### The density of states near the Fermi level and work function of films with (10-10) faces

For this comparison I took 15 films with (10-10) faces and calculated their density of states near the Fermi level and work function with PBE, using VASP.

```
crystal         crystal structure                    film  DOS within 0.2 eV of the Fermi level (states/eV per atom)  work function (eV)
LaY(10-10)                   R-3m                   5.3 Å                                                       2.15                3.11
Mg5Ge(10-10)                  R32                   7.8 Å                                                       0.42                3.54
TiO(10-10)                  P-62m                  11.6 Å                                                       0.62                3.63
TiS(10-10)                      –   8 Å, S at the surface                                                       1.21                3.89
Hf(10-10)                     hcp                  11.1 Å                                                       1.29                3.90
NbAl5(10-10)               P6_322                  13.0 Å                                                       0.48                3.96
HfGaRh(10-10)               P-62m                  18.8 Å                                                       0.63                4.18
TaN(10-10)                  P-62m                   7.5 Å                                                       0.38                4.31
ReB2(10-10)              P6_3/mmc                   5.0 Å                                                       0.36                4.63
CoAuAs2(10-10)              P-3m1                  10.0 Å                                                       0.65                4.70
Ni3W2Si(10-10)           P6_3/mmc                   8.2 Å                                                       1.15                4.71
ZrTa2N3(10-10)              P-62m                  18.3 Å                                                       0.35                4.76
GaSe(10-10)             NiAs type                  13.1 Å                                                       0.35                4.81
Ni(10-10)                       –  9 Å, Ni at the surface                                                       1.89                4.94
CoPdO2(10-10)                R-3m                   4.1 Å                                                       1.00                5.78
```

Here the density of states near the Fermi level and the work function appear to go their own ways. CoPdO2(10-10) has the largest work function here (5.78 eV), while LaY(10-10) sits at the other end with 3.11 eV.